All the values in the table below come from calculations, not measurements: PBE+D3(BJ) in GPAW was used to work out the density of states near the Fermi level and defect formation energy of 13 sulfur interstitials.

| crystal | crystal structure | defect | DOS within 0.4 eV of the Fermi level (states/eV per atom) | defect formation energy (eV) |
|---|---|---|---|---|
| PtSnSe2S2 | P-3m1 | S interstitial, cell of 25 atoms | 0.15 | 1.58 |
| HfSeS | P-6m2 | S interstitial, cell of 25 atoms | 0.16 | 0.03 |
| TiMo3S8 | P-6m2 | S interstitial, cell of 37 atoms | 0.17 | 1.73 |
| PtSnSe3S | P3m1 | S interstitial, cell of 25 atoms | 0.17 | 1.51 |
| NbMo3S8 | P-6m2 | S interstitial, cell of 37 atoms | 0.19 | 1.74 |
| TaNbPdS6 | Cm | S interstitial, cell of 28 atoms | 0.20 | 1.18 |
| ReMo3Te4S4 | Pm | S interstitial, cell of 25 atoms | 0.22 | 2.09 |
| NbSnSe2S2 | P3m1 | S interstitial, cell of 25 atoms | 0.27 | 0.91 |
| PtSeS | P3m1 | S interstitial, cell of 28 atoms | 0.29 | 2.58 |
| NbWSe3S | P3m1 | S interstitial, cell of 25 atoms | 0.30 | 1.89 |
| Sn2TeSeS2 | P3m1 | S interstitial, cell of 25 atoms | 0.30 | 0.16 |
| NbPtSe3S | P3m1 | S interstitial, cell of 25 atoms | 0.35 | 0.98 |
| ScNbSe2S2 | P3m1 | S interstitial, cell of 25 atoms | 0.35 | -1.36 |

Knowing the density of states near the Fermi level of a crystal in this table tells us little about its defect formation energy. Splitting the table in two is useful here: the 3 crystals that contain molybdenum average 1.85 eV in defect formation energy, and the others average 0.95 eV. The defect formation energy ranges from -1.36 eV for the S interstitial in ScNbSe2S2 up to 2.58 eV for the S interstitial in PtSeS.